# Overview of the minimum direct gap, density and volume per atom of crystals of space group P6_3/mmc

The table below lists the minimum direct gap, density and volume per atom of 10 crystals of space group P6_3/mmc, which I calculated with PBE in Quantum ESPRESSO. Unlike the other columns, the mean atomic mass was not calculated but obtained from the formula.

| crystal | minimum direct gap (eV) | density (g/cm³) | mean atomic mass (u) | volume per atom (Å³) |
|---|---|---|---|---|
| Cs2Te | 1.65 | 4.311 | 131.14 | 50.5 |
| AlAuSe2 | 1.10 | 6.700 | 95.47 | 23.7 |
| BaHfS3 | 0.21 | 5.328 | 82.40 | 25.7 |
| SiSn | 0.22 | 4.377 | 73.40 | 27.8 |
| Ba3SrNb2O9 | 3.42 | 5.396 | 55.29 | 17.0 |
| GaInCd2O5 | 0.30 | 6.435 | 54.37 | 14.0 |
| YN | 1.00 | 4.952 | 51.46 | 17.3 |
| SnO2 | 1.40 | 2.828 | 50.24 | 29.5 |
| LuAlO3 | 4.07 | 7.359 | 49.99 | 11.3 |
| CaS | 3.10 | 2.118 | 36.07 | 28.3 |

The density and the volume per atom mostly move in opposite directions in this table: a higher density usually goes with a smaller volume per atom. The tendency does not hold for Cs2Te and CaS. The density of Cs2Te is higher (4.311 g/cm³, against 2.118 g/cm³ for CaS). Its volume per atom is larger (50.5 Å³, against 28.3 Å³).

I attribute the greater density of Cs2Te to the heavier atoms it contains. Its mean atomic mass is 131.14 u, while that of CaS is 36.07 u, and this difference more than offsets the larger volume per atom of Cs2Te. Separating the 4 crystals that contain oxygen from the rest gives mean volumes per atom of 17.9 Å³ and 28.9 Å³, respectively. In this set, the volume per atom is largest for Cs2Te and smallest for LuAlO3. As is usual for PBE, the volumes are likely slightly too large and the densities correspondingly slightly too low.